Here we collect 8 sheets that contain zirconium and list their band gap and ionisation energy. All values were calculated with r2SCAN, using VASP 6.6.1. Keep in mind that the structures were not relaxed with the same method: the relaxation was done with PBE+D3(BJ).

```
crystal                      form  band gap (eV)  ionisation energy (eV)
ZrSnS4                   4 layers           0.32                     6.8
ZrSe2                    5 layers           0.50                     5.8
ZrHf2Se3S3           single layer           0.96                     6.0
ZrS2        turned 180°, S over S           1.26                     6.7
ZrHf2S6                  2 layers           1.40                     6.7
ZrTiN2Cl2            single layer           1.45                     7.0
ZrNCl                    2 layers           2.12                     6.9
ZrP2H2O6             single layer           4.90                     6.9
```

Of all the crystals listed, ZrTiN2Cl2 has the highest ionisation energy (7.0 eV) and ZrSe2 the lowest (5.8 eV). On the whole, ionisation energy and band gap move in the same direction here. Crystals with a higher ionisation energy mostly show a larger band gap. The tendency does not hold everywhere. Take ZrSnS4 and ZrHf2Se3S3: ZrSnS4 has the higher ionisation energy, 6.8 eV against 6.0 eV, but its band gap of 0.32 eV is smaller than the 0.96 eV of ZrHf2Se3S3.